The following table holds density, mean nearest-neighbour distance and formation energy of 14 crystals of space group P4mm, as computed with PBE in CP2K. The mean atomic mass is not a calculated result. It follows directly from the formula. PBE usually overestimates volumes slightly compared with measurement. The densities are therefore slightly too low.

| crystal | density (g/cm³) | mean nearest-neighbour distance (Å) | formation energy (eV/atom) | mean atomic mass (u) |
|---|---|---|---|---|
| CaZrO3 | 4.07 | 2.107 | -3.181 | 35.9 |
| YSc2InN4 | 5.65 | 2.243 | -1.265 | 43.7 |
| TiAlCoNi | 6.24 | 2.540 | -0.508 | 48.1 |
| Al9CuAgIr | 5.41 | 2.753 | -0.136 | 50.5 |
| WTeO6 | 5.81 | 1.874 | -1.185 | 50.9 |
| MnAlCoCu | 6.74 | 2.516 | -0.214 | 51.1 |
| ZnAlGa | 5.02 | 2.717 | 0.075 | 54.0 |
| PbTiO3 | 7.15 | 1.996 | -2.319 | 60.6 |
| Al3NiAgIr | 8.56 | 2.589 | -0.521 | 73.3 |
| AlCuIrRu | 11.83 | 2.564 | -0.170 | 96.0 |
| AlPd2Ir2As | 12.10 | 2.460 | -0.285 | 116.5 |
| AlAg2Ir2As | 11.20 | 2.533 | -0.141 | 117.0 |
| LaYGa4Pt4 | 11.03 | 2.664 | -0.950 | 128.7 |
| AlPt2Ir2As | 15.22 | 2.455 | -0.174 | 146.1 |

For the mean nearest-neighbour distance, Al9CuAgIr leads the table with 2.753 Å, and WTeO6 comes last with 1.874 Å. The formation energy and the mean nearest-neighbour distance tend to rise together here: a higher formation energy usually comes with a larger mean nearest-neighbour distance. Not every pair follows the pattern. For AlPt2Ir2As and LaYGa4Pt4, the formation energies are -0.174 eV/atom and -0.950 eV/atom, so AlPt2Ir2As has the higher formation energy, yet the mean nearest-neighbour distances are 2.455 Å and 2.664 Å, and the mean nearest-neighbour distance of AlPt2Ir2As is the smaller one.